# Table of minimum direct gap and mean nearest-neighbour distance for films with (10-10) faces

I ran r2SCAN calculations in the unnamed plane-wave code for 13 films with (10-10) faces, and the table collects the resulting minimum direct gap and mean nearest-neighbour distance.

| crystal | crystal structure | film | minimum direct gap (eV) | mean nearest-neighbour distance (Å) |
|---|---|---|---|---|
| MgZn2Cd3O6(10-10) | P31m | 10.1 Å | 1.31 | 1.984 |
| CdTe(10-10) | wurtzite | 8.1 Å | 1.81 | 2.767 |
| Mg2TeS(10-10) | – | 7 Å, S at the surface | 2.04 | 2.753 |
| AlInO3(10-10) | P6_3/mmc | 11.3 Å | 2.02 | 1.908 |
| MgZnSe2(10-10) | R-3m | 7.7 Å | 0.81 | 2.452 |
| Mg2SnS3(10-10) | P-3m1 | 16.4 Å | 1.18 | 2.531 |
| ZnO(10-10) | wurtzite | 14.2 Å | 1.22 | 1.927 |
| InN(10-10) | wurtzite | 15.3 Å | 0.29 | 2.122 |
| Al5GaN6(10-10) | – | 9 Å, Al at the surface | 3.35 | 1.843 |
| Al3GaIn2N6(10-10) | – | 9 Å, In at the surface | 1.49 | 1.928 |
| ZnHgS2(10-10) | P6_3mc | 3.4 Å | 1.68 | 2.296 |
| CsCaBr3(10-10) | P6_3/mmc | 20.0 Å | 4.88 | 3.065 |
| InAs(10-10) | wurtzite | 11.2 Å | 0.89 | 2.610 |

The largest mean nearest-neighbour distance in the table belongs to CsCaBr3(10-10) (3.065 Å), and the smallest to Al5GaN6(10-10) (1.843 Å). Comparing the mean nearest-neighbour distance with the minimum direct gap across the table, no obvious trend shows up.